Calculated band gap, density and mean nearest-neighbour distance of crystals of space group Cm that contain oxygen

The table covers 14 crystals of space group Cm that contain oxygen. Each row gives band gap, density and mean nearest-neighbour distance as calculated with PBEsol, using GPAW 26.7.0.

```
crystal     band gap (eV)  density (g/cm³)  mean nearest-neighbour distance (Å)
BaZr2PbO6             3.4            7.133                               2.1484
LaScTa2O8             3.3            7.009                               1.9800
In2Cd3GeO8            0.3            6.753                               2.0386
Si2GeO6               4.0            4.696                               1.8118
LaTi2BiO6             0.0            7.390                               2.0636
Zr2HfTiO8             2.9            5.545                               2.0037
TaNb2VO10             1.1            5.198                               1.8513
ZnCoO2                0.0            5.667                               1.9306
Sc2TiSiO7             4.1            3.428                               1.7817
Sc2GeSnO7             3.5            4.462                               1.8837
ScTaNbAlO8            3.4            5.159                               1.8978
Na3AgH4O4             1.0            3.269                               1.4282
ZnGeO3                0.0            5.650                               1.8428
Sc2FeBiO6             1.1            4.416                               1.9379
```

On the whole, the mean nearest-neighbour distance rises with the density: where the density is higher, the mean nearest-neighbour distance tends to be larger too. Compare ZnGeO3 with Sc2FeBiO6. The density is 5.650 g/cm³ for ZnGeO3 and 4.416 g/cm³ for Sc2FeBiO6. The mean nearest-neighbour distance is 1.8428 Å and 1.9379 Å. So ZnGeO3 has the higher density and yet the smaller mean nearest-neighbour distance. Of all the crystals here, BaZr2PbO6 comes out with the largest mean nearest-neighbour distance (2.1484 Å), while Na3AgH4O4 has the smallest (1.4282 Å).